The data cover 7 crystals of space group Pmm2 that contain oxygen. Their minimum direct gaps were computed in GPAW at the HSE06@PBE level. The crystal structures had been relaxed with PBEsol before these calculations. No calculation was needed for the mean atomic mass. The formula determines it.

```
crystal      minimum direct gap (eV)  mean atomic mass (u)
Hf3GeO8                         3.64                  61.3
Ba3MgSn4O12                     2.78                  55.2
ZrHf3O8                         6.51                  62.9
SrMgZrHfO6                      4.86                  47.8
LiHf2InO6                       3.84                  57.5
RbYTeO                          0.86                  79.5
K2NbSbO6                        3.17                  38.9
```

The minimum direct gap ranges from 0.86 eV for RbYTeO to 6.51 eV for ZrHf3O8. No clear link between the mean atomic mass and the minimum direct gap appears in these data. The 4 crystals that contain hafnium have a mean minimum direct gap of 4.71 eV. The other crystals have a mean of 2.27 eV.